# Current results on layer spacing and mean nearest-neighbour distance for sheets that contain fluorine

This report covers 8 sheets that contain fluorine. For each of them I calculated the layer spacing and mean nearest-neighbour distance with PET-MAD-S 1.6+D3(BJ) in UPET, and the table gives the values.

```json
[
  {"crystal": "CuAgF4", "form": "2 layers", "layer spacing (Å)": 2.929, "mean nearest-neighbour distance (Å)": 1.86},
  {"crystal": "SnF4", "form": "3 layers", "layer spacing (Å)": 3.914, "mean nearest-neighbour distance (Å)": 1.95},
  {"crystal": "BiSbN2F2", "form": "2 layers", "layer spacing (Å)": 5.826, "mean nearest-neighbour distance (Å)": 2.07},
  {"crystal": "CdF2", "form": "turned 180°, F over Cd", "layer spacing (Å)": 3.696, "mean nearest-neighbour distance (Å)": 2.25},
  {"crystal": "MoAsF", "form": "2 layers", "layer spacing (Å)": 6.097, "mean nearest-neighbour distance (Å)": 2.29},
  {"crystal": "BaSnF4", "form": "2 layers", "layer spacing (Å)": 10.844, "mean nearest-neighbour distance (Å)": 2.32},
  {"crystal": "SrSbSe2F", "form": "2 layers", "layer spacing (Å)": 14.335, "mean nearest-neighbour distance (Å)": 2.58},
  {"crystal": "KYI2F2", "form": "3 layers", "layer spacing (Å)": 10.802, "mean nearest-neighbour distance (Å)": 2.63}
]
```

I see a general tendency for a larger mean nearest-neighbour distance to go with a larger layer spacing. I note an exception in CdF2 compared with SnF4: its mean nearest-neighbour distance is larger (2.25 Å versus 1.95 Å), while its layer spacing is smaller (3.696 Å versus 3.914 Å). Although MoAsF (2.29 Å) and BaSnF4 (2.32 Å) are nearly equal in mean nearest-neighbour distance, they differ clearly in layer spacing, with 6.097 Å and 10.844 Å respectively. I find the largest mean nearest-neighbour distance for KYI2F2, at 2.63 Å, and the smallest mean nearest-neighbour distance for CuAgF4, at 1.86 Å.